## Lattice parameter c and volume per atom for a set of crystals of space group R3 that contain sulfur

The table below lists the lattice parameter c and volume per atom of 6 crystals of space group R3 that contain sulfur, calculated with WC in SIESTA. No calculation is behind the mean atomic mass. It is fixed by the formula.

```
crystal	mean atomic mass (u)	c (Å)	volume per atom (Å³)
Al3GaS6	34	16.4673	17.66
ScAlGaInS6	45	16.9743	19.67
MgHgSi2S6	47	17.3393	18.69
ScGa2InS6	49	17.1885	19.93
ZnCd5S6	68	19.9277	23.94
Y3Au3Se4S2	103	17.6808	25.42
```

As a general tendency, a larger lattice parameter c goes with a higher mean atomic mass in this table. Against the tendency, MgHgSi2S6 shows a larger lattice parameter c than ScGa2InS6 (17.3393 Å vs. 17.1885 Å), while its mean atomic mass is lower (47 u vs. 49 u).